Films with (010) faces: ionisation energy and band gap

Each row holds one of 13 films with (010) faces, together with its ionisation energy and band gap. The values come from HSE06@PBE calculations run in GPAW 26.7.0. All structures were first relaxed with LDA, and these relaxed structures were used here.

```
crystal,crystal structure,film,ionisation energy (eV),band gap (eV)
GeSnTe2(010),Cm,6.4 Å,4.60,0.56
Ga3AlAs4(010),Cm,6.0 Å,5.73,1.46
GaIn2AsP2(010),Imm2,12.2 Å,5.33,1.69
GaAlAs2(010),Cm,9.9 Å,5.66,2.01
K2PtS2(010),Immm,6.9 Å,4.67,2.45
Ta2O5(010),Cmmm,12.9 Å,6.79,2.82
HfO2(010),P2_1/c,10.3 Å,4.74,3.23
ZrPbS3(010),Pnma,3.7 Å,6.71,3.25
ZrO2(010),P2_1/c,10.4 Å,4.69,3.41
SnSiO4(010),Cmmm,12.8 Å,8.57,3.45
SiO2(010),Cc,12.8 Å,7.66,3.75
Si2N2O(010),Cmc2_1,5.5 Å,7.23,4.08
ZrHfO4(010),Pc,10.0 Å,8.23,5.33
```

Of all entries, ZrHfO4(010) has the largest band gap (5.33 eV) and GeSnTe2(010) the smallest (0.56 eV). Across the table, a higher ionisation energy is mostly found in crystals whose band gap is larger.

Against this tendency, ZrO2(010) has a larger band gap than Ga3AlAs4(010) (3.41 eV against 1.46 eV) but a lower ionisation energy (4.69 eV against 5.73 eV). K2PtS2(010) and GaIn2AsP2(010) form a further exception. The band gap of K2PtS2(010), 2.45 eV, is larger than the 1.69 eV of GaIn2AsP2(010), whereas the ionisation energy of K2PtS2(010), 4.67 eV, is lower than the 5.33 eV of GaIn2AsP2(010).